Values of surface energy, ionisation energy and mean nearest-neighbour distance for a set of films with (100) faces

Below are the surface energy, ionisation energy and mean nearest-neighbour distance of 14 films with (100) faces, all calculated with PBE in the unnamed plane-wave code.

```json
[
  {"crystal": "ZnSiO3(100)", "crystal structure": "C2/m", "film": "14.9 Å", "surface energy (J/m²)": 1.44, "ionisation energy (eV)": 6.41, "mean nearest-neighbour distance (Å)": 1.797},
  {"crystal": "Pb6Te2SeS3(100)", "crystal structure": "C2/m", "film": "6.6 Å", "surface energy (J/m²)": 0.42, "ionisation energy (eV)": 4.43, "mean nearest-neighbour distance (Å)": 2.828},
  {"crystal": "In5AsP4(100)", "crystal structure": "Imm2", "film": "4.2 Å", "surface energy (J/m²)": 0.44, "ionisation energy (eV)": 5.34, "mean nearest-neighbour distance (Å)": 2.525},
  {"crystal": "Ga2InAs3(100)", "crystal structure": "Imm2", "film": "6.1 Å", "surface energy (J/m²)": 0.54, "ionisation energy (eV)": 4.97, "mean nearest-neighbour distance (Å)": 2.509},
  {"crystal": "Cd5Se4S(100)", "crystal structure": "Imm2", "film": "6.5 Å", "surface energy (J/m²)": 0.31, "ionisation energy (eV)": 5.70, "mean nearest-neighbour distance (Å)": 2.588},
  {"crystal": "LiLaTiO4(100)", "crystal structure": "P4/nmm", "film": "5.6 Å", "surface energy (J/m²)": 0.90, "ionisation energy (eV)": 4.57, "mean nearest-neighbour distance (Å)": 2.000},
  {"crystal": "Sr2TiSnO6(100)", "crystal structure": "I4/m", "film": "11.3 Å", "surface energy (J/m²)": 0.94, "ionisation energy (eV)": 6.19, "mean nearest-neighbour distance (Å)": 2.058},
  {"crystal": "Ga6Sb2AsP3(100)", "crystal structure": "C2", "film": "12.3 Å", "surface energy (J/m²)": 0.48, "ionisation energy (eV)": 4.87, "mean nearest-neighbour distance (Å)": 2.440},
  {"crystal": "SiO2(100)", "crystal structure": "rutile", "film": "8.5 Å", "surface energy (J/m²)": 0.95, "ionisation energy (eV)": 8.61, "mean nearest-neighbour distance (Å)": 1.743},
  {"crystal": "AlGaTeO6(100)", "crystal structure": "P-42_1m", "film": "4.6 Å", "surface energy (J/m²)": 0.90, "ionisation energy (eV)": 8.02, "mean nearest-neighbour distance (Å)": 1.822},
  {"crystal": "CuAsS(100)", "crystal structure": "Pnma", "film": "22.9 Å", "surface energy (J/m²)": 0.33, "ionisation energy (eV)": 4.33, "mean nearest-neighbour distance (Å)": 2.282},
  {"crystal": "Al2O3(100)", "crystal structure": "Pbcn", "film": "3.5 Å", "surface energy (J/m²)": 1.43, "ionisation energy (eV)": 6.10, "mean nearest-neighbour distance (Å)": 1.829},
  {"crystal": "Nb2S5(100)", "crystal structure": "C2", "film": "7.8 Å", "surface energy (J/m²)": 0.01, "ionisation energy (eV)": 6.35, "mean nearest-neighbour distance (Å)": 2.281},
  {"crystal": "SnO2(100)", "crystal structure": "P4_2/nmc", "film": "14.4 Å", "surface energy (J/m²)": 0.81, "ionisation energy (eV)": 6.64, "mean nearest-neighbour distance (Å)": 2.074}
]
```

On the whole, the mean nearest-neighbour distance falls as the ionisation energy rises in this table. Against this, Cd5Se4S(100) has a higher ionisation energy than LiLaTiO4(100) (5.70 eV against 4.57 eV), while its mean nearest-neighbour distance is larger: 2.588 Å against 2.000 Å. On average, the ionisation energy is 6.65 eV for the 7 crystals that contain oxygen and 5.14 eV for the others.